Each of the 9 crystals that contain cadmium in this table has its Debye temperature, Poisson's ratio and maximum zone-centre phonon frequency without LO shift given, calculated with PBEsol in VASP 6.6.1.

```json
[
  {"crystal": "CdFe2O4 (I4_1/amd)", "elastic Debye temperature (K)": 369.81, "Poisson's ratio": 0.39, "max. phonon at Γ, no LO shift (cm⁻¹)": 615},
  {"crystal": "MgCd2SeS2 (P3m1)", "elastic Debye temperature (K)": 224.57, "Poisson's ratio": 0.37, "max. phonon at Γ, no LO shift (cm⁻¹)": 342},
  {"crystal": "MgCd3SeS3 (R3m)", "elastic Debye temperature (K)": 223.04, "Poisson's ratio": 0.37, "max. phonon at Γ, no LO shift (cm⁻¹)": 328},
  {"crystal": "Mg2Cd2TeSe3 (P3m1)", "elastic Debye temperature (K)": 189.33, "Poisson's ratio": 0.36, "max. phonon at Γ, no LO shift (cm⁻¹)": 308},
  {"crystal": "MgCd3Se3S (R3m)", "elastic Debye temperature (K)": 200.72, "Poisson's ratio": 0.37, "max. phonon at Γ, no LO shift (cm⁻¹)": 302},
  {"crystal": "CaMg2CdTe4 (Cm)", "elastic Debye temperature (K)": 132.08, "Poisson's ratio": 0.40, "max. phonon at Γ, no LO shift (cm⁻¹)": 258},
  {"crystal": "LiCdBi (half-Heusler)", "elastic Debye temperature (K)": 178.98, "Poisson's ratio": 0.30, "max. phonon at Γ, no LO shift (cm⁻¹)": 221},
  {"crystal": "Na2CdSe2 (Ibam)", "elastic Debye temperature (K)": 172.95, "Poisson's ratio": 0.33, "max. phonon at Γ, no LO shift (cm⁻¹)": 201},
  {"crystal": "ZnCd3Se4 (P-43m)", "elastic Debye temperature (K)": 201.46, "Poisson's ratio": 0.35, "max. phonon at Γ, no LO shift (cm⁻¹)": 198}
]
```

Crystals with a higher maximum zone-centre phonon frequency without LO shift mostly have a higher Debye temperature too. ZnCd3Se4 and CaMg2CdTe4 are one counterexample. The maximum zone-centre phonon frequency without LO shift of CaMg2CdTe4 (258 cm⁻¹) is higher than that of ZnCd3Se4 (198 cm⁻¹), but the Debye temperature of CaMg2CdTe4 (132.08 K) is lower than that of ZnCd3Se4 (201.46 K).